**Results for crystals that contain hafnium: volume per atom and density**

Below are the calculated volume per atom and density of 8 crystals that contain hafnium. The calculations used revPBE+D3(BJ) as implemented in VASP. The mean atomic mass in the table comes from the formula of each crystal rather than from the calculations.

```
crystal            volume per atom (Å³)  density (g/cm³)  mean atomic mass (u)
HfN (rock salt)                   11.35             14.1                    96
HfC (rock salt)                   12.23             12.9                    95
HfB2 (P6/mmm)                      9.63             11.5                    67
HfB (rock salt)                   13.70             11.5                    95
HfO2 (fluorite)                   10.72             10.9                    70
HfO2 (P4_2/nmc)                   11.01             10.6                    70
HfO2 (Pca2_1)                     11.39             10.2                    70
HfSiO4 (I4_1/amd)                 10.80              6.9                    45
```

The largest volume per atom in the table belongs to HfB (13.70 Å³), the smallest to HfB2 (9.63 Å³). There is a general tendency for a larger volume per atom to go with a higher mean atomic mass. The tendency does not hold for HfC and HfN. Although the volume per atom of HfC is larger (12.23 Å³ compared with 11.35 Å³), its mean atomic mass of 95 u is lower than the 96 u of HfN. HfN and HfO2 (Pca2_1) have nearly the same volume per atom (11.35 Å³ and 11.39 Å³), yet their mean atomic masses differ clearly: 96 u and 70 u.